For 9 crystals of space group R3m, we calculated the band gaps with HSE06, using VASP 6.6.1, and gathered the results in the table. Before these calculations, the structures had been relaxed with LDA. The mean atomic mass is simply worked out from the formula, not calculated like the other properties.

| crystal | mean atomic mass (u) | band gap (eV) |
|---|---|---|
| Al3Ga2Sb5 | 82.9 | 1.4 |
| ZnCdSeS | 72.2 | 2.4 |
| BaCaPt3O8 | 68.5 | 2.3 |
| NaYAsBr | 66.7 | 2.7 |
| AlAgSeS | 61.5 | 0.5 |
| Al3Ga2As5 | 59.5 | 2.0 |
| Al3BAs4 | 48.9 | 1.1 |
| NaAlSeS | 40.3 | 2.1 |
| Al3Ga2P5 | 37.5 | 2.2 |

In this table, mean atomic mass and band gap show no clear connection. No crystal in the table exceeds the band gap of NaYAsBr, at 2.7 eV, and none falls below that of AlAgSeS, at 0.5 eV. Down the group, the band gap drops steadily: Al3Ga2P5 2.2 eV, Al3Ga2As5 2.0 eV, Al3Ga2Sb5 1.4 eV.